Listed are 6 crystals of two elements with their electronic permittivity and effective electron mass, all computed at the PBE+D3(BJ) level in Quantum ESPRESSO. Before these calculations, each structure was relaxed with PBEsol.

```
crystal             electronic relative permittivity  electron mass (mₑ)
KCl (rock salt)                                2.345               0.446
RbCl (rock salt)                               2.357               0.426
CsCl (rock salt)                               2.466               0.410
NaCl (rock salt)                               2.547               0.398
AlN (wurtzite)                                 4.522               0.302
BeTe (zinc blende)                             7.540               0.344
```

Of these crystals, KCl has the largest effective electron mass, at 0.446 mₑ, and AlN the smallest effective electron mass, at 0.302 mₑ. The electronic permittivity mostly falls as the effective electron mass rises, being lower in crystals whose effective electron mass is larger.

BeTe is an exception: its effective electron mass is larger than that of AlN (0.344 mₑ against 0.302 mₑ), yet its electronic permittivity is higher (7.540 against 4.522). The effective electron mass shows no steady trend down the group: NaCl 0.398 mₑ, KCl 0.446 mₑ, RbCl 0.426 mₑ, CsCl 0.410 mₑ.